### Results for crystals that contain barium: maximum atomic spin moment and volume per atom

Values of maximum atomic spin moment and volume per atom for 9 crystals that contain barium are given below. They were calculated with Quantum ESPRESSO at the PBEsol level. Mean atomic masses are given from the formula and are not calculation results.

| crystal | max. spin moment of an atom (μB) | volume per atom (Å³) | mean atomic mass (u) |
|---|---|---|---|
| Ba2MnWO6 (Fm-3m) | 4.052 | 13.6 | 60.9 |
| Ba2TaFeO6 (Fm-3m) | 3.815 | 13.2 | 60.7 |
| BaMnSb2 (I4/mmm) | 3.645 | 28.8 | 108.9 |
| Ba2MnMoO6 (Fm-3m) | 3.239 | 12.8 | 52.2 |
| BaFeO3 (cubic perovskite) | 2.729 | 11.8 | 48.2 |
| Ba2LaRuO6 (C2/m) | 1.498 | 15.4 | 61.1 |
| Ba2LaRuO6 (P-1) | 1.498 | 15.4 | 61.1 |
| BaCoO3 (P6_3/mmc) | 0.777 | 12.8 | 48.9 |
| BaTi3O6 (R32) | 0.679 | 11.7 | 37.7 |

The mean atomic mass and the volume per atom tend to increase together in this table. Averaged over the 3 crystals that contain manganese, the volume per atom is 18.4 Å³. Over the remaining crystals it is 13.4 Å³.